Calculations with G0W0@PBE in VASP 6.6.1 supplied the minimum direct gaps for the 6 crystals of the CsCl type listed here. The geometries were not optimised in these calculations but taken from an earlier relaxation with PBEsol. The column for mean atomic mass stands apart from the others, since it is obtained from the formula alone.

```
crystal  minimum direct gap (eV)  mean atomic mass (u)
LiBr                        5.60                    43
NaBr                        5.96                    51
RbBr                        6.75                    83
KBr                         6.82                    60
CsBr                        6.91                   106
KCl                         8.06                    37
```

Of all the entries, KCl shows the largest minimum direct gap and LiBr the smallest: 8.06 eV against 5.60 eV. Knowing the minimum direct gap of one of these crystals says little about its mean atomic mass. Although their minimum direct gaps are almost equal (6.82 eV for KBr, 6.91 eV for CsBr), the two differ markedly in mean atomic mass, at 60 u and 106 u.